### Computed effective hole mass, formation energy, density and mean nearest-neighbour distance of crystals that contain indium

The table lists the effective hole mass, formation energy, density and mean nearest-neighbour distance of 11 crystals that contain indium, which we calculate with r2SCAN in the unnamed plane-wave code.

```
crystal	hole mass (mₑ)	formation energy (eV/atom)	density (g/cm³)	mean nearest-neighbour distance (Å)
Al2In3P5 (Imm2)	0.3	-0.5173	3.9	2.4256
LaSc3InN5 (Imm2)	0.6	-1.4842	5.8	2.2375
In4AsP3 (Amm2)	0.1	-0.3747	4.9	2.5678
Y3ScAl4In4N12 (P3m1)	0.7	-0.9486	6.2	2.2051
In6SbAsP4 (Cm)	0.1	-0.3360	5.1	2.5849
In2NiF4 (I4/mmm)	1.3	-1.9280	5.2	2.2277
AlGa2In2P5 (Cm)	0.2	-0.4918	4.1	2.4007
Y2GaInO6 (P-6m2)	1.2	-2.9080	5.7	2.0599
AlIn5SbAs3P2 (P1)	0.1	-0.3814	5.1	2.5372
Al3Ga2In3As2P6 (P1)	0.3	-0.5175	4.1	2.4118
Y6AlInN8 (C2/m)	0.7	-1.5558	6.0	2.3383
```

The formation energy and the effective hole mass tend to run in opposite directions: where the formation energy is higher, the effective hole mass is usually smaller. A case that does not fit is the comparison of Y3ScAl4In4N12 (formation energy −0.9486 eV/atom, effective hole mass 0.7 mₑ) with LaSc3InN5 (formation energy −1.4842 eV/atom, effective hole mass 0.6 mₑ), where the higher formation energy is accompanied by a larger effective hole mass. For the 6 crystals that contain phosphorus, the mean effective hole mass is 0.2 mₑ, compared with 0.9 mₑ for the rest.